Elastic constant C44 and formation energy of crystals that contain iodine

Listed: 7 crystals that contain iodine, with their elastic constant C44 and formation energy from SevenNet-0+D3(BJ) calculations in SevenNet 0.13.0. The mean atomic mass follows directly from the formula and was not calculated.

| crystal | structure | mean atomic mass (u) | C44 (GPa) | formation energy (eV/atom) |
|---|---|---|---|---|
| Zn2PI | R3m | 72.16 | 0.3 | -0.37 |
| CsBaI3 | cubic perovskite | 130.19 | 4.0 | -1.93 |
| Hg3PIO4 | P2_13 | 91.52 | 5.1 | -1.16 |
| BaZrI2O2 | P4mm | 85.73 | 9.6 | -2.50 |
| LaBiI2O2 | P4mm | 105.61 | 10.4 | -2.12 |
| CaZrI2O2 | P4mm | 69.52 | 14.1 | -2.61 |
| Li6PIO5 | F-43m | 21.50 | 30.8 | -2.21 |

Elastic constant C44 and formation energy mostly run opposite: a higher elastic constant C44 usually means a lower formation energy. Hg3PIO4 and CsBaI3 go against this. Hg3PIO4 has the higher elastic constant C44 (5.1 GPa against 4.0 GPa), yet its formation energy is higher: -1.16 eV/atom against -1.93 eV/atom. Li6PIO5 has the highest elastic constant C44 in the table, 30.8 GPa, and Zn2PI the lowest, 0.3 GPa.